Crystals of three elements: formation energy, elastic constant C13 and Poisson's ratio

Below are 6 crystals of three elements with their formation energy, elastic constant C13 and Poisson's ratio. The values come from LDA calculations in SIESTA.

| crystal | structure | formation energy (eV/atom) | C13 (GPa) | Poisson's ratio |
|---|---|---|---|---|
| SrHfCu10 | P6/mmm | 0.0157 | 107 | 0.33 |
| Al2AsP | P-4m2 | −0.5468 | 60 | 0.27 |
| Pb3SeS2 | P-3m1 | −0.6690 | 49 | 0.27 |
| K2BaS2 | P-3m1 | −1.7405 | 26 | 0.30 |
| Mg2AsBr | R3m | −0.8403 | 16 | 0.36 |
| NaLiCl2 | P4/mmm | −2.0505 | 15 | 0.25 |

The extremes of formation energy are SrHfCu10 with 0.0157 eV/atom and NaLiCl2 with −2.0505 eV/atom. Where the elastic constant C13 is higher, the formation energy is mostly higher too. Compare K2BaS2 with Mg2AsBr: the elastic constant C13 is 26 GPa and 16 GPa respectively, so K2BaS2 has the higher elastic constant C13, yet its formation energy is lower (−1.7405 eV/atom against −0.8403 eV/atom).